For 18 crystals of space group P-3m1, the table gives the elastic constant C44, elastic constant C13 and longitudinal speed of sound that UPET 0.3.1 yields at the PET-OMat-S level.

| crystal | C44 (GPa) | C13 (GPa) | longitudinal speed of sound (km/s) |
|---|---|---|---|
| SrMg2Bi2 | 22 | 18 | 3.2 |
| BaMg2Bi2 | 20 | 20 | 3.2 |
| CaMg2Bi2 | 21 | 20 | 3.4 |
| CdAuSn2 | 7 | 27 | 2.5 |
| MgZn2Se2S | 34 | 37 | 4.7 |
| CuAgSb2 | 20 | 45 | 3.3 |
| ZnNiSb2 | 29 | 51 | 3.8 |
| NiAgSn2 | 33 | 56 | 3.6 |
| Ni2RuGe6 | 30 | 89 | 4.5 |
| HfTaAlC | 113 | 97 | 5.3 |
| VFeAs2 | 139 | 123 | 5.3 |
| Co2RuSi6 | 66 | 132 | 6.5 |
| NiWP2 | 134 | 135 | 5.8 |
| LaLuAl2O6 | 116 | 139 | 6.4 |
| Zr2HfCN2 | 160 | 139 | 6.9 |
| TaW3N4 | 208 | 170 | 6.3 |
| TiVCrN3 | 159 | 184 | 8.5 |
| ZrHf2WN4 | 124 | 196 | 5.9 |

- The longitudinal speed of sound ranges from 2.5 km/s for CdAuSn2 to 8.5 km/s for TiVCrN3.
- Crystals with a higher longitudinal speed of sound mostly have a higher elastic constant C13 as well.
- Zr2HfCN2 and ZrHf2WN4 run against this tendency: Zr2HfCN2 has the higher longitudinal speed of sound of the two (6.9 km/s against 5.9 km/s), yet its elastic constant C13, 139 GPa, is lower than that of ZrHf2WN4, 196 GPa.
- For the 4 crystals that contain nitrogen, the mean longitudinal speed of sound is 6.9 km/s, while the remaining crystals average 4.4 km/s.